We calculate the defect formation energy, outward shift of the neighbours and maximum shift of a host atom of 12 point defects in crystals that contain hafnium with MACE-MPA-0, using MACE, and collect the results in the table below.

| crystal | crystal structure | defect | defect formation energy (eV) | mean outward shift of neighbours (Å) | max. shift of a host atom (Å) |
|---|---|---|---|---|---|
| ZrHfC2 | R-3m | Zr vacancy, cell of 27 atoms | 7.8 | 0.11 | 0.1 |
| HfNiSi | I-4m2 | Si vacancy, −0.75% biaxial strain in the (001) plane, cell of 23 atoms | 3.9 | 0.08 | 0.1 |
| Zr2Hf3N5 | Immm | N vacancy (site 2 of 3), cell of 29 atoms | 3.2 | 0.03 | 0.1 |
| Hf3W3C5 | Cm | C vacancy (site 2 of 3), cell of 32 atoms | 1.2 | 0.05 | 0.1 |
| HfGeO4 | I4_1/a | Hf vacancy, cell of 23 atoms | 16.0 | 0.32 | 0.8 |
| Hf6Ga2Fe | P-62m | Ga vacancy, cell of 26 atoms | 2.7 | −0.07 | 0.3 |
| SrHfCu2Sb4 | P4mm | Sr vacancy, cell of 31 atoms | 2.7 | −0.02 | 0.1 |
| ZrHf2TiO8 | Pm | Hf vacancy (site 2 of 2), cell of 23 atoms | 13.3 | 0.14 | 1.7 |
| Zr2HfTiN2 | Amm2 | Ti vacancy, cell of 23 atoms | 3.1 | 0.13 | 0.2 |
| HfSiC2 | P3m1 | Si-on-Hf antisite (site 2 of 3), cell of 36 atoms | 0.5 | −0.21 | 0.4 |
| HfZn2Ge | P4/mmm | Ge vacancy, cell of 31 atoms | 1.6 | −0.04 | 0.1 |
| ZrHf3O8 | Pmm2 | Zr-on-Hf antisite (site 1 of 2), cell of 48 atoms | 0.6 | 0.03 | 0.0 |

In most cases, the crystal with the larger outward shift of the neighbours also has the higher defect formation energy. The Zr-on-Hf antisite in ZrHf3O8 departs from this trend: its outward shift of the neighbours is larger than that of the Ga vacancy in Hf6Ga2Fe (0.03 Å against −0.07 Å), yet its defect formation energy is lower (0.6 eV against 2.7 eV). For the 3 crystals that contain oxygen, we find a mean defect formation energy of 10.0 eV. The remaining crystals average 3.0 eV. The highest defect formation energy belongs to the Hf vacancy in HfGeO4, with 16.0 eV. At the other end, the defect formation energy of the Si-on-Hf antisite in HfSiC2 is lowest, with 0.5 eV.

We consider neutral defects only, and the energies assume atoms exchanged with the pure elements.